Using MACE 0.3.16 with MACE-MPA-0, the bulk modulus, minimum optical phonon frequency and Young's modulus of 8 crystals that contain boron were calculated, and they are listed in the following table.

| crystal | bulk modulus (GPa) | min. optical phonon at Γ (cm⁻¹) | Young's modulus (GPa) |
|---|---|---|---|
| In2BAsP2 (Imm2) | 66.7 | 69.2 | 70.62 |
| Co10B4TeC (I422) | 237.8 | 76.9 | 212.83 |
| Fe2PtRhB4 (Pm) | 226.8 | 78.7 | 178.06 |
| HfMnB (P-62m) | 228.9 | 118.4 | 319.92 |
| B2AsP (P-4m2) | 165.9 | 216.0 | 227.54 |
| AlBSbAs (Pmm2) | 79.1 | 85.2 | 76.86 |
| CoNi2B3 (Cmcm) | 254.6 | 129.6 | 287.99 |
| VMnB4 (Pmmm) | 251.1 | 177.5 | 466.80 |

Crystals with a higher Young's modulus mostly have a higher bulk modulus as well. An exception is HfMnB, whose Young's modulus of 319.92 GPa is higher than that of Co10B4TeC (212.83 GPa), while its bulk modulus, 228.9 GPa, is lower than that of Co10B4TeC, 237.8 GPa. The Young's modulus of VMnB4, 466.80 GPa, is the highest value in the table, and that of In2BAsP2, 70.62 GPa, is the lowest.